The elastic constant C12, elastic constant C11 and density of crystals that contain hafnium compared

Consider the 9 crystals that contain hafnium in the table below, whose elastic constant C12, elastic constant C11 and density have been obtained from PBEsol calculations run in Quantum ESPRESSO.

| crystal | structure | C12 (GPa) | C11 (GPa) | density (g/cm³) |
|---|---|---|---|---|
| HfSnS4 | I-4 | 3 | 17.0 | 4.221 |
| HfCu2HgS4 | I-42m | 72 | 91.7 | 6.380 |
| HfCu | CsCl type | 140 | 162.5 | 12.373 |
| HfNiRuSi2 | I-4m2 | 157 | 296.3 | 9.280 |
| HfPbO3 | cubic perovskite | 91 | 350.4 | 10.404 |
| HfGeO4 | I4_1/a | 177 | 427.7 | 8.488 |
| Hf2SiN4 | spinel | 151 | 439.0 | 9.111 |
| HfTaC2 | P-3m1 | 130 | 501.1 | 13.060 |
| Hf3CdN4 | Pm-3m | 130 | 513.1 | 12.434 |

The density and the elastic constant C11 tend to rise together: where the density is higher, the elastic constant C11 is usually higher too. A case that runs against it is HfCu, whose density of 12.373 g/cm³ exceeds the 8.488 g/cm³ of HfGeO4, while its elastic constant C11 of 162.5 GPa is lower than the value for HfGeO4, 427.7 GPa. The density is highest for HfTaC2, at 13.060 g/cm³, and lowest for HfSnS4, at 4.221 g/cm³. A similar density does not guarantee a similar elastic constant C11. For HfCu and Hf3CdN4 the density is 12.373 g/cm³ and 12.434 g/cm³, but the elastic constant C11 is 162.5 GPa and 513.1 GPa.